# Minimum optical phonon frequency, maximum zone-centre phonon frequency without LO shift and volume per atom for a set of crystals of space group R3m

Calculations with LDA in CP2K give the minimum optical phonon frequency, maximum zone-centre phonon frequency without LO shift and volume per atom of the 19 crystals of space group R3m listed here.

| crystal | min. optical phonon at Γ (cm⁻¹) | max. phonon at Γ, no LO shift (cm⁻¹) | volume per atom (Å³) |
|---|---|---|---|
| ZnSnSe2 | 37.69 | 250.9 | 25.61 |
| HgZnTe2 | 27.87 | 182.1 | 30.53 |
| ScZnInO4 | 80.80 | 642.9 | 12.27 |
| Sc2Te2Se | 60.32 | 267.3 | 26.38 |
| Ge5Sn2C | 44.99 | 604.8 | 21.38 |
| Hg2AsI | 18.82 | 201.2 | 32.32 |
| InTlSe3 | 28.40 | 172.9 | 24.23 |
| Si7Sn3 | 46.85 | 483.9 | 23.25 |
| Al4AsP3 | 70.13 | 463.2 | 20.56 |
| AlInAsP | 68.42 | 385.2 | 23.56 |
| ScBiTe2S | 41.98 | 245.9 | 26.96 |
| Zn5Te2S3 | 33.79 | 340.9 | 22.00 |
| Cd2PI | 30.42 | 304.9 | 30.04 |
| GaSe | 57.81 | 312.4 | 23.68 |
| Ga2SeS | 64.60 | 339.9 | 22.15 |
| Bi3SbS6 | 23.87 | 271.7 | 23.99 |
| InBAs2 | 57.11 | 630.3 | 20.00 |
| Hg2TeS | 18.08 | 250.8 | 29.19 |
| SnPbSeS | 23.06 | 188.2 | 25.04 |

Of the crystals in the table, Hg2AsI has the largest volume per atom at 32.32 Å³, and ScZnInO4 has the smallest, at 12.27 Å³. The maximum zone-centre phonon frequency without LO shift and the volume per atom broadly move in opposite directions: where the maximum zone-centre phonon frequency without LO shift is higher, the volume per atom is mostly smaller. One counterexample is Cd2PI, whose maximum zone-centre phonon frequency without LO shift of 304.9 cm⁻¹ is higher than that of InTlSe3 (172.9 cm⁻¹), although its volume per atom, 30.04 Å³, is larger than the 24.23 Å³ of InTlSe3. Grouping the table shows a mean volume per atom of 30.68 Å³ among the 3 crystals that contain mercury and of 23.19 Å³ among the remainder.